The numbers below are calculated, not measured: defect formation energy, maximum shift of a host atom and outward shift of the neighbours for 18 point defects in crystals that contain selenium, obtained with SevenNet-l3i5 in SevenNet.

```
crystal     crystal structure                                                                                       defect  defect formation energy (eV)  max. shift of a host atom (Å)  mean outward shift of neighbours (Å)
Zr2Sn2SeS7                 Cm                                          Zr vacancy (next to 5 S and 1 Se), cell of 23 atoms                          5.88                           0.96                                -0.199
Zn5Se2S3                   Cm                                                   Zn vacancy (site 5 of 5), cell of 29 atoms                          3.73                           0.12                                 0.006
Ga2Se3                 I4_1md                                                          Se-on-Ga antisite, cell of 40 atoms                          3.44                           0.41                                 0.111
Zn2SeS                   P3m1  Zn vacancy (next to 3 S and 1 Se), +3% biaxial strain in the (0001) plane, cell of 35 atoms                          3.13                           0.14                                 0.000
ThGeSe                 I4/mmm                                                                 Se vacancy, cell of 29 atoms                          3.12                           0.13                                 0.050
SnSeS                       –                             S-on-Sn antisite (next to 2 S and 4 Se), sheet, cell of 36 atoms                          2.94                           0.24                                -0.138
Na2Li2TeSe                R3m                                                                 Se vacancy, cell of 23 atoms                          2.94                           0.62                                 0.309
MgZnTeSe                 P3m1                                                                 Te vacancy, cell of 35 atoms                          2.41                           0.59                                 0.183
Ta4GaSe8                F-43m                                            Ga-on-Se antisite (3-fold site), cell of 26 atoms                          1.91                           0.10                                -0.061
CaSe                rock salt                                                                 Ca vacancy, cell of 31 atoms                          1.54                           0.08                                 0.075
Hg2SeS                   P3m1                                          Hg vacancy (next to 1 S and 3 Se), cell of 35 atoms                          1.21                           0.33                                -0.281
CdSe              zinc blende                                                          Se-on-Cd antisite, cell of 32 atoms                          1.10                           0.18                                -0.021
ZnGaAgSe3                  Cm                                                          Se-on-Ag antisite, cell of 36 atoms                          1.06                           0.33                                 0.120
AgSnSe2                  R-3m                                                          Ag-on-Sn antisite, cell of 28 atoms                          0.71                           0.08                                 0.024
Sb4Te5Se                   Cm                                            Te-on-Sb antisite (site 3 of 4), cell of 30 atoms                          0.57                           0.10                                -0.004
Zn6TeSe3S2               P3m1                                             Se-on-S antisite (site 2 of 2), cell of 36 atoms                          0.06                           0.11                                 0.098
Pb2SeS                 P4/nmm                                                           S-on-Se antisite, cell of 32 atoms                          0.05                           0.05                                -0.046
CdHgSeS                   R3m                                                           S-on-Se antisite, cell of 28 atoms                          0.00                           0.09                                -0.087
```

There is no clear trend linking outward shift of the neighbours and maximum shift of a host atom among the entries here. The outward shift of the neighbours ranges from -0.281 Å for the Hg vacancy in Hg2SeS up to 0.309 Å for the Se vacancy in Na2Li2TeSe.

The defects are neutral, and their energies are for atoms exchanged with the pure elements.